The values in this table are calculated density, formation energy and volume per atom for 8 crystals that contain aluminium, obtained with PBE as implemented in GPAW 26.7.0. No calculation is needed for the mean atomic mass, which follows from the formula.

| crystal | structure | mean atomic mass (u) | density (g/cm³) | formation energy (eV/atom) | volume per atom (Å³) |
|---|---|---|---|---|---|
| Al3Si | P6_3/mmc | 27.3 | 2.814 | 0.119 | 16.08 |
| AlInSe3 | R3c | 75.7 | 5.340 | −0.605 | 23.55 |
| AlIn2SbP2 | P3m1 | 73.4 | 4.467 | −0.227 | 27.28 |
| Al2SnPbO6 | R3 | 47.6 | 6.990 | −2.023 | 11.30 |
| La2AlBiO6 | P4/mmm | 61.0 | 6.999 | −2.294 | 14.47 |
| Al3GeB5 | Amm2 | 23.1 | 3.630 | 0.269 | 10.55 |
| Al2InAsP2 | Cm | 50.9 | 3.609 | −0.454 | 23.44 |
| Al2InBAs4 | P3m1 | 59.9 | 4.415 | −0.090 | 22.53 |

AlIn2SbP2 has the largest volume per atom, 27.28 Å³, while Al3GeB5 has the smallest, 10.55 Å³. Crystals with a larger volume per atom mostly have a higher mean atomic mass as well. Al2InAsP2 and La2AlBiO6 go against this tendency. The volume per atom of Al2InAsP2 is larger (23.44 Å³ against 14.47 Å³), yet its mean atomic mass is lower: 50.9 u against 61.0 u. The 4 crystals that contain indium have a mean volume per atom of 24.20 Å³, the others one of 13.10 Å³. AlInSe3 and Al2InAsP2 show that a similar volume per atom need not mean a similar mean atomic mass. The volumes per atom are 23.55 Å³ and 23.44 Å³, the mean atomic masses 75.7 u and 50.9 u. PBE usually gives volumes slightly larger than measured, and therefore densities slightly too low.